For each of 10 point defects in crystals that contain copper, the following table gives the substitution energy and distance to the site's neighbours as calculated with PET-OMat-S in UPET 0.3.1.

| crystal | crystal structure | defect | substitution energy (eV) | mean distance to neighbours (Å) |
|---|---|---|---|---|
| ScCu2N2Cl | P-6m2 | Zr-doped, cell of 24 atoms | -0.58 | 2.26 |
| FeCu2GeS4 | I-42m | Li-doped, cell of 32 atoms | -2.00 | 2.38 |
| LaCu2Si2 | I4/mmm | Ge-doped, cell of 25 atoms | 0.06 | 2.51 |
| NiCu | WC type | Fe-doped, cell of 36 atoms | 0.13 | 2.52 |
| Al2CuRu | P4/mmm | Si-doped, cell of 32 atoms | 0.67 | 2.53 |
| ZrCuSiAs | P4/nmm | Ge-doped, cell of 32 atoms | 0.52 | 2.63 |
| Cu2Sb | P4/nmm | Co-doped, −1.5% biaxial strain in the (001) plane, cell of 24 atoms | 0.03 | 2.68 |
| Cu3Sn | P6_3/mmc | Cd-doped, cell of 24 atoms | 0.14 | 2.76 |
| MgCuP | Pnma | Pb-doped, cell of 24 atoms | 3.19 | 2.79 |
| CuAgHgGeTe4 | I-4 | Sb-doped, cell of 32 atoms | 0.55 | 2.90 |

Crystals with a larger distance to the site's neighbours tend to have a higher substitution energy as well. An exception is Cd-doped Cu3Sn: its distance to the site's neighbours (2.76 Å) is larger than that of Si-doped Al2CuRu (2.53 Å), yet its substitution energy, 0.14 eV, is lower than that of Si-doped Al2CuRu (0.67 eV). The tendency is also broken by Co-doped Cu2Sb and Fe-doped NiCu, since Co-doped Cu2Sb, despite its larger distance to the site's neighbours (2.68 Å, compared with 2.52 Å for Fe-doped NiCu), has a substitution energy of 0.03 eV, which is lower than the 0.13 eV of Fe-doped NiCu. Across the table, the distance to the site's neighbours ranges from 2.26 Å for Zr-doped ScCu2N2Cl to 2.90 Å for Sb-doped CuAgHgGeTe4. For each defect, the energy refers to a neutral defect and to atoms exchanged with the pure elements.